**Crystals that contain cadmium: effective electron mass and minimum direct gap**

The entries in the table are the effective electron mass and minimum direct gap of 10 crystals that contain cadmium, computed with r2SCAN in VASP. The geometries entering these calculations come from an earlier relaxation with PBE.

| crystal | electron mass (mₑ) | minimum direct gap (eV) |
|---|---|---|
| K3Cd2Cl7 (I4/mmm) | 0.456 | 3.48 |
| CdSi2SnO7 (C2) | 0.369 | 3.38 |
| CdSi2GeO7 (C2) | 0.367 | 3.58 |
| Cd2Pb8Te5S5 (Cm) | 0.281 | 1.18 |
| Mg3Zn3Cd2O8 (P3m1) | 0.240 | 1.06 |
| MgCdSeS (P3m1) | 0.186 | 1.69 |
| Mg2CdHgSe4 (Pmm2) | 0.142 | 1.37 |
| MgCd5Se3S3 (P3m1) | 0.141 | 1.29 |
| Cd5SeS4 (R3m) | 0.134 | 1.10 |
| Cd3Hg2SeS4 (R3m) | 0.056 | 0.35 |

The largest minimum direct gap in the table belongs to CdSi2GeO7 (3.58 eV), the smallest to Cd3Hg2SeS4 (0.35 eV). Crystals with a larger minimum direct gap tend to have a larger effective electron mass as well, although the trend is not without exceptions. The trend does not hold for MgCd5Se3S3 and Mg3Zn3Cd2O8. With 1.29 eV, MgCd5Se3S3 has the larger minimum direct gap (against 1.06 eV for Mg3Zn3Cd2O8), but its effective electron mass is smaller: 0.141 mₑ against 0.240 mₑ. If we separate the 5 crystals that contain sulfur from the others, their mean minimum direct gap is 1.12 eV against 2.57 eV.